## Crystals that contain cadmium: formation energy, density, band gap and volume per atom

For 10 crystals that contain cadmium, we calculate the formation energy, density, band gap and volume per atom with PBEsol+D3, running the calculations in SIESTA 5.4.2, and collect the results in the table below.

| crystal | structure | formation energy (eV/atom) | density (g/cm³) | band gap (eV) | volume per atom (Å³) |
|---|---|---|---|---|---|
| CdHgSeS | P3m1 | -0.47 | 6.884 | 0.19 | 25.571 |
| CdSnO3 | R3c | -1.55 | 7.365 | 0.54 | 12.586 |
| Cd5Te4Se | I-4 | -0.31 | 5.951 | 0.78 | 32.131 |
| Cd5HgSeS5 | P31m | -0.62 | 5.580 | 0.95 | 24.849 |
| CdGeP2 | I-42d | -0.09 | 4.665 | 0.96 | 21.981 |
| Mg3Cd4Te6Se | Cm | -0.50 | 5.114 | 1.43 | 31.706 |
| Mg2ZnCdO4 | Pm | -2.02 | 4.732 | 1.43 | 12.739 |
| Mg3Zn2CdO6 | Cm | -2.05 | 4.556 | 1.54 | 12.515 |
| MgCdSe2 | P3m1 | -0.86 | 4.631 | 1.56 | 26.415 |
| MgCdCl4 | P2/m | -1.65 | 3.398 | 3.82 | 22.685 |

Where the band gap is larger, the density tends to be lower. Compare Mg3Cd4Te6Se with CdGeP2. The band gap is larger for Mg3Cd4Te6Se, 1.43 eV against 0.96 eV, and still the density of Mg3Cd4Te6Se is higher: 5.114 g/cm³ against 4.665 g/cm³.

The mean band gap reaches 1.96 eV in the 5 crystals that contain magnesium and 0.68 eV in the remaining crystals. Between CdHgSeS, at 0.19 eV, and MgCdCl4, at 3.82 eV, lie the band gaps of all the other crystals.